Below you'll find bulk modulus, Young's modulus and density of 13 crystals of space group Cm, as calculated with PET-OMat-S in UPET.

```json
[
  {"crystal": "W3Si5Ge", "bulk modulus (GPa)": 206.75, "Young's modulus (GPa)": 365, "density (g/cm³)": 10.109},
  {"crystal": "Nb2MoSi5Ge", "bulk modulus (GPa)": 167.69, "Young's modulus (GPa)": 299, "density (g/cm³)": 6.206},
  {"crystal": "Ta3Nb3AsP5", "bulk modulus (GPa)": 191.39, "Young's modulus (GPa)": 272, "density (g/cm³)": 8.922},
  {"crystal": "Sc3CoBC3", "bulk modulus (GPa)": 164.12, "Young's modulus (GPa)": 251, "density (g/cm³)": 4.325},
  {"crystal": "CoNi2Pt4IrSi8", "bulk modulus (GPa)": 180.74, "Young's modulus (GPa)": 204, "density (g/cm³)": 10.142},
  {"crystal": "Al2GaIn3N6", "bulk modulus (GPa)": 143.76, "Young's modulus (GPa)": 199, "density (g/cm³)": 5.675},
  {"crystal": "TaVAl2O8", "bulk modulus (GPa)": 167.01, "Young's modulus (GPa)": 196, "density (g/cm³)": 4.933},
  {"crystal": "Hf2CoNiPt2Si4", "bulk modulus (GPa)": 181.13, "Young's modulus (GPa)": 185, "density (g/cm³)": 11.036},
  {"crystal": "CoCu5Pt", "bulk modulus (GPa)": 160.07, "Young's modulus (GPa)": 146, "density (g/cm³)": 10.980},
  {"crystal": "Al2InB3As6", "bulk modulus (GPa)": 78.03, "Young's modulus (GPa)": 120, "density (g/cm³)": 4.612},
  {"crystal": "MgNbVO6", "bulk modulus (GPa)": 91.37, "Young's modulus (GPa)": 96, "density (g/cm³)": 3.974},
  {"crystal": "ZnBe2CdTe4", "bulk modulus (GPa)": 46.64, "Young's modulus (GPa)": 63, "density (g/cm³)": 5.356},
  {"crystal": "Ag2HgSiTeSe3", "bulk modulus (GPa)": 41.69, "Young's modulus (GPa)": 38, "density (g/cm³)": 5.980}
]
```

By and large, the bulk modulus is higher for crystals whose Young's modulus is higher. Against the tendency, Sc3CoBC3 and Hf2CoNiPt2Si4 stand the other way round in bulk modulus: Sc3CoBC3 has the higher Young's modulus (251 GPa vs. 185 GPa), but a bulk modulus of 164.12 GPa, which is lower than 181.13 GPa. W3Si5Ge has the highest bulk modulus here (206.75 GPa), and Ag2HgSiTeSe3 the lowest (41.69 GPa).